**Outward shift of the neighbours and maximum shift of a host atom of point defects in crystals that contain titanium**

For 13 point defects in crystals that contain titanium we calculated the outward shift of the neighbours and maximum shift of a host atom with rigid-ion Morse in LAMMPS, and the table collects those values.

```
crystal,crystal structure,defect,mean outward shift of neighbours (Å),max. shift of a host atom (Å)
Sr2ZrTiO6,I4/m,"Zr-on-Ti antisite, cell of 40 atoms",0.1,0.20
TiGe2SnO8,Cmmm,"Sn-on-Ge antisite, cell of 24 atoms",0.1,0.11
ZrTi3O8,Cmmm,"Zr-on-Ti antisite (site 1 of 2), cell of 24 atoms",0.1,0.10
TiSi2GeO8,Immm,"Ti-on-Si antisite, cell of 36 atoms",0.1,0.09
TiSi3O8,Cmmm,"Ti-on-Si antisite (site 2 of 2), cell of 24 atoms",0.1,0.09
SrCaTi2O6,I-42m,"Sr-on-Ca antisite, cell of 40 atoms",0.1,0.10
Ba2TiSnO6,Fm-3m,"Sn-on-Ti antisite, cell of 40 atoms",0.1,0.05
Ti2MnNiO6,R3,"Mn-on-Ni antisite, cell of 40 atoms",0.0,0.06
Zr3TiO8,I-42m,"Ti-on-Zr antisite (8-fold site), cell of 24 atoms",0.0,0.27
TiGeO4,Cmmm,"Ge-on-Ti antisite, cell of 24 atoms",0.0,0.05
Mg2TiGeO6,R3,"Ge-on-Ti antisite, cell of 40 atoms",0.0,0.06
TiSiO4,Cmmm,"Si-on-Ti antisite, −2% biaxial strain in the (001) plane, cell of 24 atoms",-0.1,0.10
ZrTiO4,I-4m2,"Ti-on-Zr antisite, cell of 30 atoms",-0.1,0.13
```

Take the 4 crystals that contain zirconium. Their mean maximum shift of a host atom is 0.18 Å. For the remaining crystals it's 0.08 Å. Outward shift of the neighbours and maximum shift of a host atom don't seem to be connected in any clear way for these crystals.